The table below holds the effective hole mass and band gap for 11 crystals that contain phosphorus. All values are computed with RPBE in SIESTA. The structures used here had already been relaxed with PBEsol.

```
crystal	structure	hole mass (mₑ)	band gap (eV)
AlB3P2N2	P3m1	0.391	1.11
Al5SbP4	I-4	0.339	1.45
Al2AsP	Pm	0.296	1.39
Al3As2P	I-4m2	0.280	1.55
AlGaIn4P6	P3m1	0.262	0.73
AlGa2In2P5	R3m	0.248	1.14
AlInAsP	Pm	0.210	1.38
AlGa6As4P3	R3m	0.201	1.19
Ga5SbP4	I-4	0.198	1.51
AlIn2AsP2	P3m1	0.186	0.96
Al2Ga5As6P	R3m	0.161	1.17
```

I find the largest band gap for Al3As2P (1.55 eV) and the smallest band gap for AlGaIn4P6 (0.73 eV). The band gap and the effective hole mass do not follow each other in any clear way here. For the 4 crystals that contain indium, the band gap averages 1.05 eV, against 1.34 eV for the remaining ones.